### Calculated electron affinity, ionisation energy and band gap for films that contain tin

The following 17 films that contain tin were calculated with PBE. The program was GPAW. The table shows their electron affinity, ionisation energy and band gap. Before these calculations, all structures were relaxed with PBEsol.

| crystal | crystal structure | film | electron affinity (eV) | ionisation energy (eV) | band gap (eV) |
|---|---|---|---|---|---|
| SnC(110) | zinc blende | 7.1 Å, H-capped | 2.261 | 4.511 | 2.249 |
| SnF2(001) | P4_12_12 | 10.2 Å | 2.298 | 5.189 | 2.891 |
| SiSn(10-11) | R-3m | 3.6 Å, H-capped | 3.505 | 5.141 | 1.636 |
| SiGeSn(100) | Imm2 | 8.2 Å, H-capped | 3.536 | 4.490 | 0.954 |
| Sn2TeS(010) | Cm | 4.3 Å | 3.609 | 4.750 | 1.142 |
| ZnSnTeSe(11-20) | R3m | 10.2 Å | 3.737 | 4.783 | 1.046 |
| PbSnS2(10-10) | R-3m | 4.8 Å | 3.854 | 4.755 | 0.901 |
| Sn2S3(010) | Pnma | 7.6 Å | 3.905 | 5.578 | 1.674 |
| Zn5Cd3Sn2O10(11-20) | – | 8 Å, Sn at the surface | 3.969 | 5.363 | 1.394 |
| HgSnN2(11-20) | R3m | 3.6 Å | 4.394 | 5.282 | 0.888 |
| BeSnP2(110) | I-42d | 7.6 Å | 4.444 | 5.146 | 0.702 |
| SnS2(110) | I-42d | 8.1 Å | 4.876 | 6.502 | 1.627 |
| Cd2SnO4(010) | – | 10 Å, Cd at the surface | 5.207 | 5.875 | 0.668 |
| MgCdSnO4(010) | – | 10 Å, Mg at the surface | 5.288 | 6.663 | 1.374 |
| TiSnO4(010) | Cmmm | 10.0 Å | 5.461 | 7.136 | 1.675 |
| MgSnO3(11-20) | R-3 | 10.6 Å | 5.500 | 6.800 | 1.300 |
| GeSnO4(001) | P-42_1m | 6.1 Å | 6.438 | 7.848 | 1.411 |

Of all entries, GeSnO4(001) has the highest ionisation energy (7.848 eV). At the other end stands SiGeSn(100), with 4.490 eV. A trend is visible. Crystals with a higher ionisation energy mostly show a larger electron affinity. Not every pair follows this. SnF2(001) has an ionisation energy of 5.189 eV, and PbSnS2(10-10) one of 4.755 eV. The electron affinity of SnF2(001) is smaller, however, at 2.298 eV compared with 3.854 eV. Of the crystals listed, 6 contain oxygen. Their mean ionisation energy is 6.614 eV. The mean for the remainder is 5.102 eV.